## Crystals of space group P3m1: volume per atom, Debye temperature and shear modulus

We start from a table of 7 crystals of space group P3m1. The columns give the volume per atom, Debye temperature and shear modulus, which were obtained from r2SCAN calculations run in the unnamed plane-wave code.

| crystal | volume per atom (Å³) | elastic Debye temperature (K) | shear modulus (GPa) |
|---|---|---|---|
| Ca2CdHgS4 | 28.3 | 164 | 8 |
| AlIn3As3N | 23.6 | 279 | 31 |
| Al3CoAg | 15.2 | 503 | 77 |
| HfTa3Al2C2 | 14.7 | 458 | 131 |
| Sr3ZrTiRuO9 | 12.7 | 585 | 95 |
| ZrHf2CN2 | 12.1 | 576 | 180 |
| VSiC2 | 10.9 | 780 | 107 |

Now compare Debye temperature with volume per atom. On the whole, the crystals with a higher Debye temperature are the ones whose volume per atom is smaller. An exception appears with Al3CoAg and HfTa3Al2C2. Although Al3CoAg has the higher Debye temperature (503 K against 458 K), its volume per atom of 15.2 Å³ is larger than the 14.7 Å³ of HfTa3Al2C2. The 3 crystals that contain carbon have a mean volume per atom of 12.6 Å³. For the others, the mean is 19.9 Å³. If we sort by volume per atom, Ca2CdHgS4 comes out on top with 28.3 Å³ and VSiC2 ends up last with 10.9 Å³.